## Computed outward shift of the neighbours and maximum shift of a host atom for tin vacancies

The values in the table are the outward shift of the neighbours and maximum shift of a host atom of 10 tin vacancies, each calculated with PBEsol in VASP 6.6.1.

| crystal | crystal structure | defect | mean outward shift of neighbours (Å) | max. shift of a host atom (Å) |
|---|---|---|---|---|
| SnSiO4 | Cmmm | Sn vacancy, cell of 23 atoms | 0.11 | 0.4 |
| HfSn3S8 | R-3m | Sn vacancy, cell of 23 atoms | -0.19 | 0.8 |
| MnAuSn | half-Heusler | Sn vacancy, cell of 23 atoms | -0.03 | 0.0 |
| Sr2SnS4 | Ama2 | Sn vacancy, cell of 27 atoms | -0.65 | 2.7 |
| Mg2Sn | antifluorite | Sn vacancy, cell of 23 atoms | -0.10 | 0.1 |
| Si3GeSn2 | Cm | Sn vacancy (site 3 of 4), cell of 23 atoms | -0.36 | 0.8 |
| Si5SnC6 | P3m1 | Sn vacancy, cell of 47 atoms | -0.06 | 0.2 |
| Si5Sn | Fmm2 | Sn vacancy (site 1 of 2), cell of 35 atoms | -0.39 | 0.7 |
| SiSn | Cm | Sn vacancy (site 1 of 6), cell of 23 atoms | -0.66 | 2.4 |
| CdSnAs2 | P-4m2 | Sn vacancy, cell of 31 atoms | -0.54 | 0.6 |

The maximum shift of a host atom ranged from 0.0 Å for the Sn vacancy in MnAuSn to 2.7 Å for the Sn vacancy in Sr2SnS4. Crystals with a larger outward shift of the neighbours mostly had a smaller maximum shift of a host atom. One exception was the Sn vacancy in HfSn3S8 compared with the Sn vacancy in CdSnAs2. Its outward shift of the neighbours was larger, at -0.19 Å versus -0.54 Å, but its maximum shift of a host atom, at 0.8 Å, was larger than the 0.6 Å of the Sn vacancy in CdSnAs2.